Single layers and their work function and net spin moment per atom

We used VASP 6.6.1 with r2SCAN+rVV10 to calculate the work function and net spin moment per atom of 7 single layers. The table shows the values. The crystal structures had been relaxed beforehand with PBE+D3(BJ).

| crystal | work function (eV) | net moment per atom (μB) |
|---|---|---|
| Ca2FeClO3 | 4.5 | 0.67 |
| VSn2S6 | 6.3 | 0.11 |
| CeTe3 | 4.9 | 0.22 |
| Ni3CuI8 | 5.7 | 0.53 |
| HfVSe4 | 5.7 | 0.20 |
| VSnSe4 | 5.8 | 0.18 |
| HfVS4 | 6.1 | 0.17 |

The largest net spin moment per atom in the table is that of Ca2FeClO3, 0.67 μB. The smallest is that of VSn2S6, 0.11 μB. Where the net spin moment per atom is larger, the work function is usually smaller. Compare Ni3CuI8 and CeTe3. The net spin moment per atom is 0.53 μB for Ni3CuI8 and 0.22 μB for CeTe3. The work function of Ni3CuI8, 5.7 eV, is nevertheless larger than that of CeTe3, 4.9 eV. The mean net spin moment per atom is 0.17 μB over the 4 crystals that contain vanadium and 0.47 μB over the remaining ones.